### Calculated minimum direct gaps of crystals of space group R3 that contain oxygen

Listed below are 10 crystals of space group R3 that contain oxygen with their minimum direct gaps, as obtained from WC calculations in Quantum ESPRESSO 7.5. Prior to these calculations, all structures were relaxed with PBE. No calculation is required for the mean atomic mass, which is fixed by the formula.

```
crystal	mean atomic mass (u)	minimum direct gap (eV)
Li2ZrMoO6	29.7	2.71
AlGa2InO6	37.7	2.41
ScGa2InO6	39.5	2.58
YGa2InO6	43.9	2.34
YScAlBiO6	46.6	2.59
ScIn3O6	48.5	1.99
LaScAlBiO6	51.6	2.77
LuY3O6	53.8	4.49
LuScAlBiO6	55.2	2.63
LuIn3O6	61.5	1.79
```

Within this set of crystals, the mean atomic mass cannot be inferred from the minimum direct gap, since no clear connection between the two is present. The minimum direct gap of ScGa2InO6 is 2.58 eV and that of LuScAlBiO6 is 2.63 eV, so the two are close in this respect. Their mean atomic mass, however, is 39.5 u and 55.2 u respectively.